# Table of minimum direct gap, electron affinity and ionisation energy for films that contain arsenic

The following minimum direct gap, electron affinity and ionisation energy of 9 films that contain arsenic come from calculations I ran in SIESTA with revPBE. The crystal structures were relaxed beforehand with PBEsol.

```
crystal             crystal structure    film  minimum direct gap (eV)  electron affinity (eV)  ionisation energy (eV)
NaLiAsPN4(100)                    I-4   9.9 Å                      1.3                    2.91                     4.2
Tl3AsSe3(11-20)                   R3m  14.6 Å                      1.0                    3.41                     4.4
AlAs(10-10)                  wurtzite  10.4 Å                      1.8                    3.55                     5.2
Ga3SbAs2(010)                    Imm2  18.5 Å                      0.7                    3.65                     4.3
InAs(110)                 zinc blende   8.6 Å                      1.1                    3.68                     4.8
AlGaInAs3(010)                     Cm   8.2 Å                      1.4                    3.73                     4.9
Al2GaIn3As3P3(010)                 Cm  18.4 Å                      1.5                    3.88                     5.0
MgSnAs2(11-20)                    R3m   4.3 Å                      1.4                    3.92                     5.3
In2AsN(11-20)                    P3m1   5.8 Å                      0.7                    4.23                     4.7
```

Where the minimum direct gap is larger, the ionisation energy tends to be higher too. NaLiAsPN4(100) and In2AsN(11-20) go against this: NaLiAsPN4(100) has the larger minimum direct gap of the two (1.3 eV against 0.7 eV), yet its ionisation energy is lower (4.2 eV against 4.7 eV). MgSnAs2(11-20) has the highest ionisation energy in the table, at 5.3 eV, and NaLiAsPN4(100) the lowest, at 4.2 eV.